The table below lists the distance to the site's neighbours and change in volume per atom of 7 aluminium-doped crystals, calculated with SevenNet-0 in SevenNet.

```
crystal   crystal structure                                                             defect  mean distance to neighbours (Å)  change in volume (%)
ScPd3            Cu3Au type                                         Al-doped, cell of 32 atoms                           2.8001                   0.0
Mg2Pt                I4/mcm                                         Al-doped, cell of 24 atoms                           2.5916                  -0.9
Y2TaNbO8                 C2                                         Al-doped, cell of 24 atoms                           2.4606                  -1.5
MgZnSe2                 R3m                                         Al-doped, cell of 28 atoms                           2.4501                   0.0
Mg3ZnO4                P2/m                                         Al-doped, cell of 32 atoms                           1.9753                   0.9
Si2GeO6                  C2                                         Al-doped, cell of 36 atoms                           1.7524                   1.8
SiO2                  I-42d  Al-doped, +1% biaxial strain in the (001) plane, cell of 24 atoms                           1.7440                   2.3
```

Of all entries, Al-doped Y2TaNbO8 has the smallest change in volume per atom at -1.5 %, and Al-doped SiO2 the largest at 2.3 %. The distance to the site's neighbours and the change in volume per atom tend to move in opposite directions: a larger distance to the site's neighbours usually comes with a smaller change in volume per atom. For Al-doped ScPd3 (distance to the site's neighbours 2.8001 Å, change in volume per atom 0.0 %) and Al-doped Y2TaNbO8 (distance to the site's neighbours 2.4606 Å, change in volume per atom -1.5 %), the tendency fails: the larger distance to the site's neighbours belongs to Al-doped ScPd3, yet its change in volume per atom is larger. The 4 crystals that contain oxygen have a mean change in volume per atom of 0.9 %, and the others one of -0.3 %.